## Films that contain indium and their mean nearest-neighbour distance and band gap

The table lists the mean nearest-neighbour distance and band gap of 15 films that contain indium. All values were calculated with PBE in the unnamed plane-wave code.

| crystal | crystal structure | film | mean nearest-neighbour distance (Å) | band gap (eV) |
|---|---|---|---|---|
| MgIn3(100) | I4/mmm | 11.5 Å | 3.2516 | 0.000 |
| AlIn2(110) | – | 15 Å, Al at the surface | 3.1485 | 0.000 |
| InSb(110) | – | 12 Å, Sb at the surface | 2.8594 | 0.508 |
| In4CuAg(100) | I422 | 6.9 Å | 2.7938 | 0.000 |
| InMo3Te3(0001) | P6_3/m | 4.6 Å | 2.7314 | 0.000 |
| InCu2Au2Sn3(010) | – | 11 Å, In at the surface | 2.6721 | 0.000 |
| Ga2InAu2(0001) | P6_3/mmc | 13.2 Å | 2.6605 | 0.000 |
| In5AsP4(11-20) | R3m | 6.4 Å | 2.5707 | 0.705 |
| GaInSe3(11-20) | R3c | 6.8 Å | 2.4771 | 0.735 |
| GaInSbP(11-20) | R3m | 4.3 Å | 2.4759 | 1.544 |
| Ga3InP4(11-20) | P3m1 | 5.9 Å | 2.3782 | 1.145 |
| YScInN3(010) | Imm2 | 4.7 Å | 2.2557 | 1.353 |
| ScInN2(11-20) | P3m1 | 5.3 Å | 2.0616 | 0.894 |
| In2MoO6(001) | P4_2/mnm | 14.4 Å | 1.9763 | 1.091 |
| InCuO2(11-20) | P6_3/mmc | 5.0 Å | 1.8980 | 0.265 |

The largest mean nearest-neighbour distance in the table is that of MgIn3(100). The smallest is that of InCuO2(11-20). A larger mean nearest-neighbour distance usually means a smaller band gap in this table. The link is a tendency, not an exact one. Compare GaInSbP(11-20) with InCuO2(11-20). The mean nearest-neighbour distance of GaInSbP(11-20) is larger, 2.4759 Å against 1.8980 Å. But the band gap of GaInSbP(11-20) is larger, 1.544 eV against 0.265 eV. We see the same break with InSb(110) and Ga2InAu2(0001). For InSb(110), the mean nearest-neighbour distance is 2.8594 Å. For Ga2InAu2(0001), it is 2.6605 Å. So InSb(110) has the larger mean nearest-neighbour distance of the two. Still, its band gap is larger: 0.508 eV for InSb(110) and 0.000 eV for Ga2InAu2(0001).